Values of minimum direct gap, ionisation energy and electron affinity for 19 films that contain zinc are given below. They were computed with GPAW using PBEsol. The calculations use structures previously relaxed with PBE.

| crystal | crystal structure | film | minimum direct gap (eV) | ionisation energy (eV) | electron affinity (eV) |
|---|---|---|---|---|---|
| Na2MgZnSb2(100) | – | 9 Å, Mg at the surface | 0.310 | 3.51 | 3.20 |
| YZnAsO(100) | P4/nmm | 7.9 Å | 0.951 | 3.70 | 2.75 |
| Na2ZnSnSb2(100) | – | 9 Å, Sn at the surface | 0.356 | 3.75 | 3.51 |
| ZnCdHgTe3(010) | – | 9 Å, Te at the surface | 1.093 | 5.13 | 4.04 |
| ZnTe(110) | zinc blende | 13.1 Å | 1.479 | 5.23 | 3.75 |
| Zn2CdTe3(11-20) | P3m1 | 8.9 Å | 1.594 | 5.31 | 3.71 |
| Zn2Cd2Hg2Te3Se3(010) | – | 9 Å, Se at the surface | 0.849 | 5.42 | 4.57 |
| Zn4TeSe2S(11-20) | P3m1 | 10.2 Å | 1.566 | 5.44 | 3.87 |
| ZnCdTe2(11-20) | R3m | 4.5 Å | 2.280 | 5.45 | 3.17 |
| MgZn2Te3(11-20) | P3m1 | 8.9 Å | 1.892 | 5.47 | 3.58 |
| ZnCdTeSe(11-20) | P3m1 | 8.7 Å | 1.464 | 5.52 | 4.06 |
| Zn2Cd2Hg2Te3S3(010) | – | 9 Å, S at the surface | 0.671 | 5.55 | 4.88 |
| Zn4SeS3(10-10) | – | 13 Å, Se at the surface | 1.666 | 5.61 | 3.95 |
| ZnCdSeS(11-20) | P3m1 | 8.2 Å | 1.740 | 5.92 | 4.18 |
| ZnGeN2(010) | Pna2_1 | 9.7 Å | 1.553 | 6.05 | 4.54 |
| Zn2Cd3S5(010) | Cm | 4.0 Å | 2.444 | 6.10 | 3.65 |
| InGaZnO4(11-20) | R3m | 8.4 Å | 1.346 | 6.20 | 4.97 |
| ZnSO4(100) | I-4 | 10.0 Å | 4.298 | 8.07 | 3.79 |
| MgZnF4(100) | Cmmm | 10.1 Å | 4.234 | 8.75 | 4.72 |

Ionisation energy ranges from 3.51 eV for Na2MgZnSb2(100) to 8.75 eV for MgZnF4(100). The data show a general tendency for ionisation energy to increase as minimum direct gap increases. ZnCdTe2(11-20) and InGaZnO4(11-20) do not follow this tendency. The minimum direct gap of ZnCdTe2(11-20) is larger (2.280 eV vs. 1.346 eV), yet its ionisation energy is lower than that of InGaZnO4(11-20) (5.45 eV vs. 6.20 eV). A further exception is ZnTe(110), which has the larger minimum direct gap (1.479 eV against 0.671 eV for Zn2Cd2Hg2Te3S3(010)), yet its ionisation energy is lower than that of Zn2Cd2Hg2Te3S3(010) (5.23 eV against 5.55 eV).